**Table: density, mean nearest-neighbour distance and transverse speed of sound of crystals that contain tantalum**

You'll find 6 crystals that contain tantalum listed below together with their density, mean nearest-neighbour distance and transverse speed of sound, each calculated with r2SCAN using GPAW.

```
crystal           density (g/cm³)  mean nearest-neighbour distance (Å)  transverse speed of sound (km/s)
TaC (rock salt)            14.398                                2.233                             3.990
TaB (rock salt)            13.190                                2.294                             3.554
TaSi (rock salt)           10.247                                2.568                             2.789
TaGe (rock salt)           11.755                                2.616                             2.493
TaFe (CsCl type)           13.575                                2.660                             2.470
Ta3Fe (Fm-3m)              15.552                                2.748                             2.100
```

The transverse speed of sound is highest for TaC, at 3.990 km/s, and lowest for Ta3Fe, at 2.100 km/s. If you rank the crystals by mean nearest-neighbour distance and then by transverse speed of sound, the second list is the first one reversed. In TaC 3.990 km/s, TaSi 2.789 km/s, TaGe 2.493 km/s, where only one element moves down its group, the transverse speed of sound goes down steadily.